Results for crystals of space group P4/nmm: Grüneisen parameter, basal-plane thermal expansion coefficient at 300 K and longitudinal speed of sound

This page collects calculated Grüneisen parameter, basal-plane thermal expansion coefficient at 300 K and longitudinal speed of sound for 9 crystals of space group P4/nmm. The calculations used PBEsol as implemented in VASP.

```
crystal  Grüneisen parameter at 300 K  basal-plane thermal expansion coefficient at 300 K (×10⁻⁶/K)  longitudinal speed of sound (km/s)
KMgSb                            1.25                                                         21.40                                3.70
KZnSb                            1.30                                                         22.22                                3.14
KCdAs                            1.31                                                         22.01                                3.36
KCdP                             1.32                                                         21.27                                3.83
KCdBi                            1.37                                                         24.25                                2.45
KCdSb                            1.38                                                         23.02                                2.95
NaZnAs                           1.41                                                         20.92                                4.05
HfSiS                            1.53                                                          7.38                                5.93
TaSiAs                           1.57                                                          7.21                                5.70
```

The basal-plane thermal expansion coefficient at 300 K mostly runs against the longitudinal speed of sound. A crystal whose longitudinal speed of sound is higher usually has a smaller basal-plane thermal expansion coefficient at 300 K. The tendency does not hold for HfSiS and TaSiAs. With a longitudinal speed of sound of 5.93 km/s against 5.70 km/s, HfSiS still has a basal-plane thermal expansion coefficient at 300 K of 7.38 ×10⁻⁶/K, which is larger than the 7.21 ×10⁻⁶/K of TaSiAs.